In a series of UPET calculations with PET-OMat-S, the minimum optical phonon frequency, density, maximum zone-centre phonon frequency without LO shift and lattice parameter a were determined for 7 crystals with the Heusler structure that contain platinum, and the table summarizes the outcome.

```
crystal	min. optical phonon at Γ (cm⁻¹)	density (g/cm³)	max. phonon at Γ, no LO shift (cm⁻¹)	a (Å)
NbCo2Pt	127	12.3	170.3	6.02
NiPt2Ru	95	15.8	175.2	6.14
CuAgPt2	96	15.3	185.8	6.25
ScInPt2	53	12.7	203.9	6.60
ScGaPt2	49	12.7	229.8	6.41
Ti2VPt	181	9.3	240.2	6.24
Al2NiPt	112	9.5	305.2	5.99
```

Within the table, NiPt2Ru has the highest density, at 15.8 g/cm³, while Ti2VPt has the lowest, at 9.3 g/cm³. The minimum optical phonon frequency and the density broadly move in opposite directions, so that crystals whose minimum optical phonon frequency is higher usually have a lower density. One pair that departs from this trend is NiPt2Ru and ScGaPt2. Although the minimum optical phonon frequency of NiPt2Ru is higher (95 cm⁻¹ compared with 49 cm⁻¹), its density of 15.8 g/cm³ is higher than the 12.7 g/cm³ found for ScGaPt2.